Point defects in crystals that contain tellurium: distance to the site's neighbours and change in volume per atom

I ran r2SCAN+rVV10 calculations in the unnamed code for 12 point defects in crystals that contain tellurium, and the table gives the resulting distance to the site's neighbours and change in volume per atom.

| crystal | crystal structure | defect | mean distance to neighbours (Å) | change in volume (%) |
|---|---|---|---|---|
| GeSb2Te4 | R3m | Na-doped, cell of 28 atoms | 3.107 | −1.8 |
| GeSnBi4Te8 | C2/m | Br-doped, cell of 28 atoms | 3.097 | −0.1 |
| Ge2As2Te5 | P-3m1 | Sb-doped, cell of 36 atoms | 3.025 | 0.7 |
| Zn2AlCuTe4 | I-42m | Pb-doped, cell of 40 atoms | 2.966 | 2.1 |
| As2Te3 | C2/m | Ge-doped, cell of 30 atoms | 2.877 | −0.5 |
| Mg2InAgTe4 | I-42m | Sc-doped, cell of 40 atoms | 2.782 | 0.0 |
| PbTe | rock salt | 3.7% Re | 2.781 | −1.7 |
| W2Mo2Te5Se2S | Cm | Sb-doped, cell of 24 atoms | 2.767 | −0.2 |
| Ti4Te3Se3S2 | P3m1 | 6.25% Sb | 2.736 | 1.3 |
| Mo4Te5S3 | Cm | 16.7% As | 2.538 | −0.6 |
| WMoTe2S2 | P-6m2 | P-doped, −1.6% biaxial strain in the (0001) plane, cell of 24 atoms | 2.451 | −1.1 |
| WMo3Te4S4 | P3m1 | P-doped, cell of 48 atoms | 2.448 | −0.4 |

I see no clear relation between the distance to the site's neighbours and the change in volume per atom in this table. Although the distance to the site's neighbours is almost identical for Na-doped GeSb2Te4 (3.107 Å) and Br-doped GeSnBi4Te8 (3.097 Å), the change in volume per atom differs markedly: −1.8 % against −0.1 %. The change in volume per atom ranges from −1.8 % for Na-doped GeSb2Te4 to 2.1 % for Pb-doped Zn2AlCuTe4.